## Crystals of space group F-43m: elastic constant C11, elastic constant C12 and volume per atom

We ran PBEsol calculations in VASP on 6 crystals of space group F-43m, and what you see in the table are the resulting elastic constant C11, elastic constant C12 and volume per atom. The mean atomic mass column is just worked out from the formula of each crystal.

\begin{tabular}{lrrrr}
\hline
crystal & C11 (GPa) & C12 (GPa) & volume per atom (Å³) & mean atomic mass (u) \\
\hline
AlCu2Ag & 137.6 & 137.9 & 13.483 & 65.5 \\
GaCu2Ag & 131.4 & 136.6 & 13.568 & 76.2 \\
InCu2Ag & 116.0 & 122.9 & 15.158 & 87.4 \\
HfAl2Ru & 170.5 & 162.5 & 15.448 & 83.4 \\
TaW2Mo & 491.1 & 184.4 & 16.002 & 161.1 \\
SiSn6O8 & 61.7 & 33.4 & 18.141 & 57.9 \\
\hline
\end{tabular}

- Sorting by elastic constant C12 gives the same sequence of crystals as sorting by elastic constant C11, all the way through.
- In the series AlCu2Ag 137.9 GPa, GaCu2Ag 136.6 GPa, InCu2Ag 122.9 GPa, one element is swapped for the next one down its group, and the elastic constant C12 decreases at each step.
- For elastic constant C12, the two ends are TaW2Mo at 184.4 GPa and SiSn6O8 at 33.4 GPa.